# Crystals of space group P1 and their effective hole mass, band gap and effective electron mass

Below you'll find effective hole mass, band gap and effective electron mass for 6 crystals of space group P1. These are calculated values. I used CP2K with PBE. Before these runs, the structures were relaxed with a different method, r2SCAN. The mean atomic mass only depends on the formula. It isn't one of the calculated values.

| crystal | hole mass (mₑ) | mean atomic mass (u) | band gap (eV) | electron mass (mₑ) |
|---|---|---|---|---|
| Zn2CdSe2S | 0.283 | 72 | 1.14 | 0.11 |
| Zr3HfSe8 | 0.339 | 90 | 0.40 | 0.70 |
| Zr3HfS8 | 0.468 | 59 | 0.75 | 0.67 |
| TaNbS5 | 1.772 | 62 | 0.36 | 0.58 |
| Ta5NbO15 | 2.153 | 59 | 2.89 | 2.68 |
| SiGeSnO6 | 3.518 | 35 | 3.14 | 0.48 |

If you sort by mean atomic mass, the effective hole mass mostly drops as you go. A higher mean atomic mass tends to mean a smaller effective hole mass. It doesn't hold for every pair. Zr3HfSe8 has a mean atomic mass of 90 u and Zn2CdSe2S one of 72 u. Still, the effective hole mass of Zr3HfSe8 (0.339 mₑ) is larger than that of Zn2CdSe2S (0.283 mₑ). For effective hole mass, SiGeSnO6 is at the top with 3.518 mₑ. Zn2CdSe2S is at the bottom with 0.283 mₑ.